The following table gives calculated birefringence, density and band gap for 17 crystals of three elements. The calculations used r2SCAN+D3(BJ) and were carried out with the unnamed code. The column of mean atomic mass is computed from composition, not from the calculations.

| crystal | mean atomic mass (u) | birefringence, extraordinary less ordinary index | density (g/cm³) | band gap (eV) |
|---|---|---|---|---|
| MgAl2O4 (spinel) | 20 | 0.00 | 3.6 | 6.3 |
| YAl3O6 (R3) | 27 | -0.04 | 4.6 | 5.9 |
| ScVO4 (I4_1/a) | 27 | -0.16 | 4.3 | 2.8 |
| TiZnF6 (R-3) | 28 | 0.02 | 3.8 | 4.6 |
| CuPN2 (I-42d) | 31 | -0.03 | 5.4 | 2.1 |
| GaAlN2 (P3m1) | 31 | 0.03 | 4.8 | 3.5 |
| SrSiO3 (cubic perovskite) | 33 | 0.00 | 5.6 | 3.9 |
| CdCN2 (R-3m) | 38 | 0.65 | 4.8 | 2.8 |
| AlCuS2 (I-42d) | 39 | -0.02 | 3.6 | 2.3 |
| TaBO4 (I4_1/amd) | 43 | 0.00 | 8.0 | 4.1 |
| LiTaO3 (cubic perovskite) | 47 | 0.00 | 6.5 | 2.9 |
| AlAgS2 (P3m1) | 50 | 0.20 | 4.6 | 2.4 |
| LaGaO3 (R-3c) | 51 | -0.05 | 7.3 | 4.6 |
| LuNbO4 (I4_1/a) | 55 | -0.08 | 7.8 | 4.2 |
| ZnBeSe2 (P-4m2) | 58 | 0.02 | 4.9 | 3.1 |
| TaAgO3 (cubic perovskite) | 67 | 0.00 | 9.1 | 2.4 |
| TaCu3Se4 (P-43m) | 86 | 0.00 | 6.5 | 1.8 |

The values of the density and of the birefringence appear unrelated across these crystals. Averaged over the 3 crystals that contain nitrogen, the birefringence is 0.22, while the remaining crystals average -0.01. The birefringence ranges from -0.16 for ScVO4 to 0.65 for CdCN2.